The table below lists the mean nearest-neighbour distance and electron affinity of 9 films with (010) faces that contain arsenic, calculated with LDA in GPAW.

| crystal | crystal structure | film | mean nearest-neighbour distance (Å) | electron affinity (eV) |
|---|---|---|---|---|
| Ga3AsP2(010) | Imm2 | 11.7 Å | 2.354 | 4.5 |
| BaZn2As2(010) | Pnma | 8.4 Å | 2.572 | 3.3 |
| AlGa2In2As5(010) | Cm | 4.1 Å | 2.426 | 3.9 |
| AlIn2As2P(010) | Cm | 6.2 Å | 2.437 | 5.0 |
| AlGa4As5(010) | Cm | 6.0 Å | 2.430 | 5.1 |
| In3As2P(010) | Imm2 | 19.0 Å | 2.546 | 4.6 |
| AlIn3As4(010) | Cm | 10.5 Å | 2.513 | 4.4 |
| Ga3AlAs4(010) | Cm | 4.0 Å | 2.382 | 4.0 |
| GaAlAs2(010) | Cm | 6.0 Å | 2.420 | 4.7 |

Of the crystals in the table, AlGa4As5(010) has the largest electron affinity at 5.1 eV, and BaZn2As2(010) the smallest at 3.3 eV. No clear relation between the mean nearest-neighbour distance and the electron affinity can be seen in this table. With a mean nearest-neighbour distance of 2.426 Å, AlGa2In2As5(010) is close to AlGa4As5(010) (2.430 Å). Their electron affinities, however, are clearly different: 3.9 eV for AlGa2In2As5(010) and 5.1 eV for AlGa4As5(010).